Crystals that contain mercury, with computed density and mean nearest-neighbour distance

For 14 crystals that contain mercury, the density and mean nearest-neighbour distance were calculated with PET-MAD-S 1.6, using UPET, and the results are collected in the following table. Unlike the other columns, the mean atomic mass is obtained from the formula alone and was not calculated.

| crystal | density (g/cm³) | mean atomic mass (u) | mean nearest-neighbour distance (Å) |
|---|---|---|---|
| YHg (CsCl type) | 9.37 | 144.75 | 3.22 |
| TlHgBr3 (cubic perovskite) | 6.37 | 128.94 | 2.99 |
| Cd2HgTe3 (P3m1) | 6.34 | 134.70 | 2.84 |
| Mg4HgTe5 (R3m) | 4.56 | 93.58 | 2.80 |
| MgZnCd6Hg2Te10 (Pm) | 5.89 | 122.07 | 2.79 |
| Mg3ZnHg2Te6 (P3m1) | 5.39 | 108.76 | 2.77 |
| Hg2F (CdI2 type) | 12.26 | 140.06 | 2.62 |
| ZnHgSe2 (P3m1) | 6.73 | 105.98 | 2.53 |
| MgZn3Hg2Se6 (Cc) | 5.96 | 91.29 | 2.50 |
| MgZn3HgSe5 (R3m) | 5.47 | 81.59 | 2.49 |
| Al3InHg2Se8 (C2) | 5.43 | 87.77 | 2.46 |
| HgAl2Se4 (I-4) | 5.18 | 81.49 | 2.44 |
| Cu2HgSiSe2S2 (Fmm2) | 5.75 | 72.23 | 2.28 |
| HgO2 (Pa-3) | 9.38 | 77.53 | 1.77 |

The largest mean nearest-neighbour distance in the table is found for YHg, at 3.22 Å, and the smallest mean nearest-neighbour distance for HgO2, at 1.77 Å. If the crystals are compared pairwise, the one with the larger mean nearest-neighbour distance mostly also has the higher mean atomic mass. An exception to this is found in Mg4HgTe5 and Hg2F. The mean nearest-neighbour distance of Mg4HgTe5 is larger (2.80 Å against 2.62 Å), yet its mean atomic mass is lower, at 93.58 u compared with 140.06 u. Although the mean nearest-neighbour distance is almost equal for Cd2HgTe3 (2.84 Å) and Mg4HgTe5 (2.80 Å), a clear difference in mean atomic mass is found, 134.70 u compared with 93.58 u. Calculations of this kind do not show whether all of these crystals can be made, and some of them exist only on paper.